# Table of lattice parameter b, minimum direct gap, Young's modulus and mean nearest-neighbour distance for crystals of space group Pbam that contain oxygen

This table holds the lattice parameter b, minimum direct gap, Young's modulus and mean nearest-neighbour distance of 7 crystals of space group Pbam that contain oxygen. The numbers come from PBE calculations run in the unnamed code.

```
crystal	b (Å)	minimum direct gap (eV)	Young's modulus (GPa)	mean nearest-neighbour distance (Å)
Nb2O5	12.1338	2.6	46	1.855
Ta2O5	12.0436	3.0	51	1.869
HfCd2O4	10.4865	1.4	110	2.147
TiCd2O4	10.1875	1.5	121	2.070
Mg2SnO4	9.9387	2.7	193	2.052
Ca2PbO4	9.9210	1.7	133	2.248
Ca2SnO4	9.8255	2.8	159	2.179
```

The mean nearest-neighbour distance spans from 1.855 Å for Nb2O5 to 2.248 Å for Ca2PbO4. As a rule, a larger lattice parameter b comes with a smaller mean nearest-neighbour distance. There may be exceptions. The trend is not strict. For HfCd2O4 the lattice parameter b is 10.4865 Å, for Mg2SnO4 it is 9.9387 Å. So HfCd2O4 has the larger lattice parameter b. But the mean nearest-neighbour distance of HfCd2O4 (2.147 Å) is larger than that of Mg2SnO4 (2.052 Å).